Here we collect 7 point defects in crystals that contain arsenic together with their distance to the site's neighbours and change in volume per atom. Every value was calculated with PBE, using the unnamed plane-wave code.

```
crystal   crystal structure                                                                defect  mean distance to neighbours (Å)  change in volume (%)
SrPtAs             P6_3/mmc                                            Pb-doped, cell of 24 atoms                            2.711                   2.4
Al2SbAs                  Cm                                            Se-doped, cell of 24 atoms                            2.649                   1.0
Al7As5P2                R3m                                            Sn-doped, cell of 56 atoms                            2.640                   0.7
Ga4Bi3As               Amm2                                            Ge-doped, cell of 32 atoms                            2.541                  −0.4
Tl3AsSe3                R3m                                            Ti-doped, cell of 28 atoms                            2.475                  −2.9
Ga4As3P                 R3m  Zn-doped, −0.5% biaxial strain in the (0001) plane, cell of 32 atoms                            2.421                   0.2
In8AsN7                  Cm                                                              6.25% Zn                            2.279                  −0.5
```

The change in volume per atom ranges from −2.9 % for Ti-doped Tl3AsSe3 up to 2.4 % for Pb-doped SrPtAs. There is a tendency for the distance to the site's neighbours and the change in volume per atom to rise together: crystals with a larger distance to the site's neighbours usually have a larger change in volume per atom. Ge-doped Ga4Bi3As and Zn-doped Ga4As3P go against the tendency. Although the distance to the site's neighbours of Ge-doped Ga4Bi3As is larger (2.541 Å versus 2.421 Å), its change in volume per atom is smaller than that of Zn-doped Ga4As3P (−0.4 % versus 0.2 %).